## Table of formation energy, volume per atom and density for crystals that contain vanadium

This table lists the formation energy, volume per atom and density of 8 crystals that contain vanadium, which I calculated with rev-vdW-DF2 in VASP. The column with the mean atomic mass comes from the formulas, not from the calculations.

```
crystal     structure  mean atomic mass (u)  formation energy (eV/atom)  volume per atom (Å³)  density (g/cm³)
VCrCl6             R3                 39.45                     -1.3292                  22.1             2.97
VCrCl2O2         Pmm2                 34.31                     -1.8367                  16.0             3.57
VBO4             Cmmm                 20.96                     -1.9246                   8.3             4.17
HfVSe2S2        P-3m1                 75.25                     -1.1905                  21.0             5.94
V3MoTe2Se6         Pm                 81.48                     -0.5862                  21.4             6.33
VTe2           P6_3mc                102.05                     -0.3017                  25.2             6.74
VPtSe3S          P3m1                 85.83                     -0.5517                  20.1             7.09
VInPb2O6         Pmm2                 67.62                     -1.8407                  14.7             7.63
```

Crystals with a higher formation energy mostly have a larger volume per atom as well. This does not hold for VPtSe3S and VCrCl6: VPtSe3S has the higher formation energy of the two, -0.5517 eV/atom against -1.3292 eV/atom, and still the smaller volume per atom, 20.1 Å³ against 22.1 Å³. Of the crystals in the table, 3 contain oxygen. Their mean volume per atom is 13.0 Å³, while the others average 22.0 Å³. The volume per atom is largest for VTe2, at 25.2 Å³, and smallest for VBO4, at 8.3 Å³.